For 7 crystals of space group P4/mmm that contain oxygen, the degree of spin polarisation near the Fermi level, elastic constant C12 and net spin moment per atom were calculated with PBEsol using VASP, and the results are given below.

| crystal | degree of spin polarisation (%) | C12 (GPa) | net moment per atom (μB) |
|---|---|---|---|
| SrNiO2 | 58.6 | 137 | 0.138 |
| Ba2TaVO6 | 55.4 | 114 | 0.174 |
| MgCu3O4 | 14.5 | 125 | 0.101 |
| FeCoO2 | 74.4 | 222 | 1.732 |
| CdCoO2 | 95.7 | 170 | 0.750 |
| Ba2NbVO6 | 38.9 | 94 | 0.155 |
| LiVO2 | 57.2 | 216 | 0.295 |

Crystals with a higher elastic constant C12 mostly have a higher degree of spin polarisation near the Fermi level as well, though not without exception. MgCu3O4 has a higher elastic constant C12 than Ba2TaVO6 (125 GPa against 114 GPa), yet its degree of spin polarisation near the Fermi level is lower: 14.5 % against 55.4 %. Of all entries, FeCoO2 has the highest elastic constant C12, 222 GPa, and Ba2NbVO6 the lowest, 94 GPa.